For 8 crystals of space group R3m we computed the effective electron mass and minimum direct gap with optB88-vdW in CP2K, and the results are collected in the table. The crystal structures were relaxed beforehand with r2SCAN, a different method from the one used for these values. Unlike the other columns, the mean atomic mass needs no calculation. It follows from the formula.

<table>
<tr><th>crystal</th><th>electron mass (mₑ)</th><th>mean atomic mass (u)</th><th>minimum direct gap (eV)</th></tr>
<tr><td>AlGa4As5</td><td>0.03</td><td>68.0</td><td>0.543</td></tr>
<tr><td>ZnCd4Te5</td><td>0.06</td><td>115.3</td><td>0.644</td></tr>
<tr><td>Ga3In2P5</td><td>0.08</td><td>59.4</td><td>0.699</td></tr>
<tr><td>NbInCS</td><td>0.92</td><td>62.9</td><td>0.738</td></tr>
<tr><td>Al3In2P5</td><td>0.36</td><td>46.5</td><td>1.507</td></tr>
<tr><td>AlGa4P5</td><td>0.33</td><td>46.1</td><td>1.715</td></tr>
<tr><td>AlGa4N5</td><td>0.19</td><td>37.6</td><td>2.054</td></tr>
<tr><td>NaCNO</td><td>0.64</td><td>16.3</td><td>4.616</td></tr>
</table>

Among these crystals, AlGa4As5 has the smallest effective electron mass, 0.03 mₑ, while NbInCS has the largest effective electron mass, 0.92 mₑ. The effective electron mass and the minimum direct gap broadly move together here. Where the effective electron mass is larger, the minimum direct gap is mostly larger too. Compare NbInCS with AlGa4N5. Although NbInCS has a larger effective electron mass (0.92 mₑ versus 0.19 mₑ), its minimum direct gap is smaller (0.738 eV versus 2.054 eV). The 4 crystals that contain gallium have a mean effective electron mass of 0.16 mₑ, the others one of 0.49 mₑ.